Density and mean nearest-neighbour distance for a set of crystals of space group C2 that contain selenium

This table covers 8 crystals of space group C2 that contain selenium. The density and mean nearest-neighbour distance shown for each were calculated with LDA, with SIESTA as the code.

| crystal | density (g/cm³) | mean nearest-neighbour distance (Å) |
|---|---|---|
| In2CuAgTe2Se2 | 6.014 | 2.525 |
| In2CuAuTe2Se2 | 6.675 | 2.524 |
| CrAgP2Se6 | 5.245 | 2.316 |
| AgMoP2Se6 | 5.448 | 2.327 |
| NiRhAs2Se6 | 6.162 | 2.439 |
| Te8Se | 6.526 | 2.881 |
| NaIn2CuTe2Se2 | 5.197 | 2.547 |
| AgWP2Se6 | 6.037 | 2.323 |

Looking at the mean nearest-neighbour distance, Te8Se comes out on top with 2.881 Å, and CrAgP2Se6 comes last with 2.316 Å. The density does not follow the mean nearest-neighbour distance in any obvious way here.